Listed below are the band gap and mean nearest-neighbour distance of 13 crystals that contain zinc. All values were obtained from PBE calculations in GPAW.

```
crystal	structure	band gap (eV)	mean nearest-neighbour distance (Å)
Zn4Hg4Te3SeS4	P3m1	0.00	2.479
Cs2ZrZn3F12	R-3m	3.78	2.132
ZnGeAs2	R3m	0.00	2.457
BaZn	CsCl type	0.00	3.558
ZnCuSe2	Pmc2_1	0.00	2.415
Mn2ZnSe4	spinel	0.00	2.507
ZnAg	CsCl type	0.00	2.752
Zn2SiGeAs4	I-4	0.40	2.428
LiZn	Cmmm	0.00	2.636
Zn4SO3	P-43m	0.42	2.065
Ti2ZnPt	P4mm	0.00	2.707
ZnBeS2	P3m1	3.10	2.179
Mg2Zn	I4/mmm	0.00	2.853
```

Crystals with a larger mean nearest-neighbour distance tend to have a smaller band gap, although not without exception. Cs2ZrZn3F12 and Zn4SO3 do not follow this trend. Cs2ZrZn3F12 has the larger mean nearest-neighbour distance (2.132 Å against 2.065 Å), but its band gap is larger (3.78 eV against 0.42 eV). BaZn has the largest mean nearest-neighbour distance of all entries, 3.558 Å, while Zn4SO3 has the smallest mean nearest-neighbour distance, 2.065 Å.